## Band gap and effective hole mass for a set of crystals that contain germanium

Using VASP 6.6.1 with optB88-vdW, we obtained the band gap and effective hole mass of 6 crystals that contain germanium, listed below. The crystal structures were relaxed beforehand with PBEsol.

```
crystal     structure  band gap (eV)  hole mass (mₑ)
Ge5Te2Se2S         Cm          0.348           0.085
SiGe3O8          C2/m          2.198           1.333
SiGe3O8            C2          3.768           2.829
MgGePN           P3m1          1.374           0.336
Hf2GeO6         P-3m1          2.182           1.020
ZrHfTiGeO8         Pm          1.931           1.877
```

- The effective hole mass and the band gap broadly rise together: where the effective hole mass is larger, the band gap is mostly larger.
- ZrHfTiGeO8 and SiGe3O8 (C2/m) go against this trend: ZrHfTiGeO8 has the larger effective hole mass of the two (1.877 mₑ against 1.333 mₑ), yet its band gap is smaller (1.931 eV against 2.198 eV).
- Among these crystals, SiGe3O8 (C2) has the largest effective hole mass (2.829 mₑ) and Ge5Te2Se2S the smallest (0.085 mₑ).